Crystals that contain fluorine: band gap on the k-point mesh, volume per atom and maximum atomic spin moment

The band gap on the k-point mesh, volume per atom and maximum atomic spin moment of 12 crystals that contain fluorine were calculated with PBE+U in VASP and are tabulated below. Gaps under 0.1 eV are given as zero.

| crystal | gap on the k-point mesh (eV) | volume per atom (Å³) | max. spin moment of an atom (μB) |
|---|---|---|---|
| Rb2NaGdF6 (I4/m) | 6.4 | 18.7 | 6.83 |
| GdHfF7 (P2_1) | 6.7 | 16.4 | 6.83 |
| NaEuHf2F11 (I4/m) | 3.2 | 13.0 | 6.74 |
| EuHfTlF7 (Cmcm) | 1.4 | 18.6 | 6.74 |
| NaMn2TlF7 (Imm2) | 0.6 | 15.2 | 4.61 |
| Li2FeHgF7 (Imma) | 2.5 | 12.8 | 4.43 |
| KFe2F6 (C2/c) | 1.7 | 16.2 | 4.41 |
| CaLiCoF6 (Cc) | 2.2 | 12.6 | 3.28 |
| CrAgPdF6 (P-31c) | 0.5 | 13.9 | 2.88 |
| VCoOF5 (P3_1) | 1.8 | 13.7 | 2.79 |
| Na4CoCuF8 (I4/mcm) | 0.3 | 13.7 | 2.75 |
| NaSrV2F11 (I4/m) | 2.1 | 11.8 | 1.04 |

The volume per atom of GdHfF7 (16.4 Å³) is close to that of KFe2F6 (16.2 Å³), while the maximum atomic spin moment is 6.83 μB and 4.41 μB respectively. Volume per atom and maximum atomic spin moment tend to rise together, a larger volume per atom mostly going with a larger maximum atomic spin moment. KFe2F6 departs from this: its volume per atom is larger than that of NaEuHf2F11 (16.2 Å³ against 13.0 Å³), yet its maximum atomic spin moment is smaller (4.41 μB against 6.74 μB). The comparison of CrAgPdF6 with Li2FeHgF7 also runs counter to the tendency. The volume per atom of CrAgPdF6 is larger (13.9 Å³ against 12.8 Å³), while its maximum atomic spin moment (2.88 μB) is smaller than that of Li2FeHgF7 (4.43 μB). The 3 crystals that contain hafnium have a mean maximum atomic spin moment of 6.77 μB, the others one of 3.67 μB.